For 10 crystals that contain aluminium, the effective hole mass and band gap below were calculated with PBEsol using VASP 6.6.1.

```
crystal     structure  hole mass (mₑ)  band gap (eV)
Sr6AlInN6         P-6           1.548          0.434
Sc2AlBiO6          Cm           1.206          1.794
Al5Sb3Te3        Pmm2           0.579          0.746
YAl2InN4         P3m1           0.477          1.310
YSc4AlInN7         Cm           0.448          0.593
AlB4P4N           R3m           0.415          0.963
Al3As2P            Cm           0.268          1.295
Al3GaAs2P2       P3m1           0.241          1.264
Al2GaAs3         Imm2           0.183          1.333
AlGaIn6N8        P3m1           0.140          0.319
```

Sr6AlInN6 has the largest effective hole mass in the table (1.548 mₑ), AlGaIn6N8 the smallest effective hole mass (0.140 mₑ). The effective hole mass shows no clear dependence on the band gap in these data. Of the crystals, 3 contain gallium. Their mean effective hole mass is 0.188 mₑ, against 0.706 mₑ for the rest.